For 18 films that contain gallium we list here the electron affinity, surface energy and minimum direct gap, which were obtained from calculations with LDA, carried out in Quantum ESPRESSO.

| crystal | crystal structure | film | electron affinity (eV) | surface energy (J/m²) | minimum direct gap (eV) |
|---|---|---|---|---|---|
| GaInAsN(11-20) | P3m1 | 7.1 Å | 4.52 | 0.03 | 0.6 |
| GaAgO2(11-20) | P3m1 | 6.2 Å | 5.50 | 0.35 | 0.9 |
| Ga3As2N(11-20) | P3m1 | 7.4 Å | 4.51 | 0.38 | 0.8 |
| GaInSbAs(11-20) | P3m1 | 6.4 Å | 4.81 | 0.46 | 0.7 |
| GaInSb2(11-20) | R3m | 4.4 Å | 4.04 | 0.47 | 1.3 |
| GaCuSe2(110) | I-42d | 5.9 Å | 4.97 | 0.51 | 0.9 |
| Ga2InSbAs2(11-20) | P3m1 | 4.2 Å | 3.95 | 0.55 | 1.5 |
| GaIn2As3(100) | I-4m2 | 4.2 Å | 4.12 | 0.57 | 1.1 |
| GaAl3As4(11-20) | R3m | 4.0 Å | 3.97 | 0.73 | 1.9 |
| GaInAsP(11-20) | R3m | 6.1 Å | 5.02 | 0.74 | 0.5 |
| AlGaO3(100) | C2/m | 17.3 Å | 3.76 | 0.93 | 3.3 |
| Al3GaAsP3(11-20) | R3m | 7.8 Å | 4.56 | 0.99 | 1.5 |
| BeGaAgS3(100) | P-1 | 9.7 Å | 5.38 | 0.99 | 0.7 |
| GaCu2BSe4(100) | I-4 | 13.3 Å | 5.16 | 1.06 | 0.5 |
| GaP(0001) | R-3m | 6.3 Å | 3.36 | 1.12 | 1.7 |
| GaInO3(0001) | R-3 | 4.7 Å | 4.22 | 1.46 | 1.5 |
| GaInN2(11-20) | P3m1 | 8.3 Å | 4.90 | 1.58 | 0.8 |
| ScGaN2(11-20) | R-3m | 7.7 Å | 3.45 | 2.60 | 0.8 |

As far as this set of crystals is concerned, the surface energy gives no clear indication of the electron affinity.